Mean nearest-neighbour distance and density in a set of crystals of two elements

Below are the mean nearest-neighbour distance and density of 10 crystals of two elements. They were calculated with PET-OMat-S. The program was UPET.

| crystal | structure | mean nearest-neighbour distance (Å) | density (g/cm³) |
|---|---|---|---|
| BaSn2 | Pnma | 3.1862 | 5.48 |
| Zr3Ag | Cu3Au type | 3.1188 | 7.38 |
| ThCd2 | P6/mmm | 3.0977 | 9.72 |
| In7Pd3 | Im-3m | 2.8253 | 8.37 |
| TiPt | P4/mmm | 2.7661 | 12.69 |
| NiRu2 | CdI2 type | 2.6192 | 11.10 |
| CoIr2 | CdI2 type | 2.5882 | 18.23 |
| SiGe2 | C2/m | 2.4075 | 4.26 |
| BiO2 | rutile | 2.2605 | 8.34 |
| Nb4N3 | I4/mmm | 2.1984 | 8.04 |

Knowing the density of a crystal here says little about its mean nearest-neighbour distance. The mean nearest-neighbour distance ranges from 2.1984 Å for Nb4N3 to 3.1862 Å for BaSn2.